**Computed Grüneisen parameter, entropy at 298 K and Poisson's ratio of crystals of three elements**

Calculations with PET-OMAD-S in UPET supplied the Grüneisen parameter, entropy at 298 K and Poisson's ratio shown here for 10 crystals of three elements. The mean atomic mass needs no calculation beyond the formula itself.

| crystal | structure | mean atomic mass (u) | Grüneisen parameter at 300 K | entropy at 298 K (J/(K·mol of atoms)) | Poisson's ratio |
|---|---|---|---|---|---|
| CdZnS2 | R3m | 60.5 | 0.64 | 32.8 | 0.34 |
| Ge3PbO8 | Immm | 46.1 | 1.62 | 17.9 | 0.32 |
| Ti4Be3Ru | Im-3m | 39.9 | 1.42 | 21.8 | 0.32 |
| Al3InSb4 | R3m | 85.4 | 0.38 | 35.6 | 0.27 |
| Mg3ZnSe4 | Cm | 56.8 | 0.50 | 35.2 | 0.36 |
| LuZrRu2 | Heusler | 117.1 | 1.74 | 35.0 | 0.31 |
| AlGa3P4 | P-4m2 | 45.0 | 0.57 | 25.7 | 0.27 |
| CdGeAs2 | I-42d | 83.7 | 0.53 | 37.9 | 0.31 |
| CdSiAs2 | I-42d | 72.6 | 0.80 | 33.9 | 0.29 |
| Sc4SbP3 | Pm-3m | 49.3 | 1.47 | 27.6 | 0.27 |

Sorted by mean atomic mass, the crystals fall in no recognizable order of Poisson's ratio.